Calculated minimum direct gap, electron affinity, ionisation energy and surface energy for films that contain selenium

Here are 12 films that contain selenium. The minimum direct gap, electron affinity, ionisation energy and surface energy in each row come from PBE calculations run in GPAW 26.7.0.

| crystal | crystal structure | film | minimum direct gap (eV) | electron affinity (eV) | ionisation energy (eV) | surface energy (J/m²) |
|---|---|---|---|---|---|---|
| Li4SeS(11-20) | R-3m | 6.2 Å | 2.97 | 2.27 | 5.239 | 0.46 |
| MgCdSe2(10-10) | P6_3mc | 11.2 Å | 1.19 | 4.55 | 5.744 | 0.42 |
| Pd2TeSe3(100) | P2_1 | 12.1 Å | 0.64 | 4.29 | 4.801 | 0.39 |
| MgZn2SeS2(11-20) | P3m1 | 7.9 Å | 2.45 | 3.65 | 6.095 | 0.35 |
| ZnHgSe2(11-20) | R3m | 6.3 Å | 1.16 | 4.41 | 5.573 | 0.20 |
| ZnCdSe2(11-20) | R3m | 4.2 Å | 2.09 | 3.73 | 5.819 | 0.20 |
| Li3PSe2S2(100) | P-42_1m | 15.4 Å | 1.90 | 4.06 | 5.915 | 0.20 |
| Sn2TeSe(11-20) | R-3m | 8.8 Å | 0.76 | 3.91 | 4.592 | 0.19 |
| Cs2Rb2Se3S3(010) | Cm | 8.0 Å | 1.25 | 3.08 | 4.326 | 0.17 |
| CuBiTeSe(010) | Pmc2_1 | 13.1 Å | 0.33 | 4.49 | 4.642 | 0.13 |
| KSbSe2(001) | P2/c | 12.5 Å | 1.08 | 3.83 | 4.905 | 0.12 |
| InAuTeSe(11-20) | R3m | 9.1 Å | 0.81 | 4.50 | 5.205 | 0.11 |

Crystals with a larger minimum direct gap mostly have a higher ionisation energy too. Cs2Rb2Se3S3(010) and InAuTeSe(11-20) go against this. Cs2Rb2Se3S3(010) has the larger minimum direct gap, 1.25 eV to 0.81 eV, while its ionisation energy of 4.326 eV is lower than the 5.205 eV of InAuTeSe(11-20). The minimum direct gap ranges from 0.33 eV for CuBiTeSe(010) up to 2.97 eV for Li4SeS(11-20). Of the crystals here, 4 contain sulfur. The minimum direct gap averages 2.14 eV among them and 1.01 eV among the rest.